The table lists the density of states near the Fermi level, net spin moment per atom, surface energy and work function of 17 films that contain cobalt, calculated with PBE in GPAW.

| crystal | crystal structure | film | DOS within 0.2 eV of the Fermi level (states/eV per atom) | net moment per atom (μB) | surface energy (J/m²) | work function (eV) |
|---|---|---|---|---|---|---|
| Co3Ag(100) | I4/mmm | 5.5 Å | 1.40 | 1.365 | 1.8 | 4.585 |
| Fe2CoNi(110) | P4/mmm | 3.6 Å | 1.30 | 2.079 | 2.3 | 4.686 |
| FeCo(11-20) | R-3m | 6.4 Å | 1.27 | 2.211 | 2.4 | 4.248 |
| CoNiPt(001) | P2/m | 6.4 Å | 1.25 | 1.038 | 1.4 | 4.967 |
| Co2NiIr(100) | P2_1/m | 5.1 Å | 1.23 | 1.292 | 2.5 | 4.775 |
| Co9Cu(010) | Amm2 | 6.3 Å | 1.12 | 1.619 | 2.6 | 4.491 |
| Co3Ge2(11-20) | P-6m2 | 5.9 Å | 1.09 | 0.582 | 1.4 | 4.766 |
| BeCo(110) | CsCl type | 9.2 Å | 1.06 | 0.242 | 2.7 | 4.947 |
| Co2Si(010) | Pnma | 5.6 Å | 1.02 | 0.592 | 2.3 | 4.852 |
| Co2Cu(110) | I4/mmm | 7.2 Å | 0.98 | 1.144 | 2.1 | 4.680 |
| CoCuAuPt(110) | Pmm2 | 4.4 Å | 0.94 | 0.598 | 1.3 | 5.094 |
| MnCo2Au(110) | Pmm2 | 4.3 Å | 0.91 | 1.933 | 1.9 | 4.447 |
| TiAlCo2(110) | P4/mmm | 4.2 Å | 0.87 | 0.000 | 1.9 | 4.479 |
| Ta2CoMo(110) | Heusler | 8.9 Å | 0.86 | 0.123 | 2.5 | 4.578 |
| Co3Se4(001) | C2/m | 10.7 Å | 0.83 | 0.213 | 1.0 | 5.005 |
| Al2Co(10-10) | P-3m1 | 7.1 Å | 0.75 | 0.478 | 1.2 | 4.130 |
| HfCo(110) | CsCl type | 6.7 Å | 0.68 | 0.046 | 1.8 | 4.013 |

FeCo(11-20) shows the largest net spin moment per atom, 2.211 μB, while TiAlCo2(110) shows the smallest net spin moment per atom, 0.000 μB. The net spin moment per atom and the density of states near the Fermi level generally rise together across the table. MnCo2Au(110) and CoNiPt(001) run against this tendency: MnCo2Au(110) has the larger net spin moment per atom (1.933 μB against 1.038 μB), yet its density of states near the Fermi level is lower (0.91 states/eV per atom against 1.25 states/eV per atom). One more deviation occurs between Co2Cu(110) and Co3Ge2(11-20). Despite the larger net spin moment per atom of Co2Cu(110) (1.144 μB, compared with 0.582 μB for Co3Ge2(11-20)), its density of states near the Fermi level is lower: 0.98 states/eV per atom against 1.09 states/eV per atom. For the 3 crystals that contain nickel, the mean net spin moment per atom is 1.470 μB. For the remaining crystals it is 0.796 μB.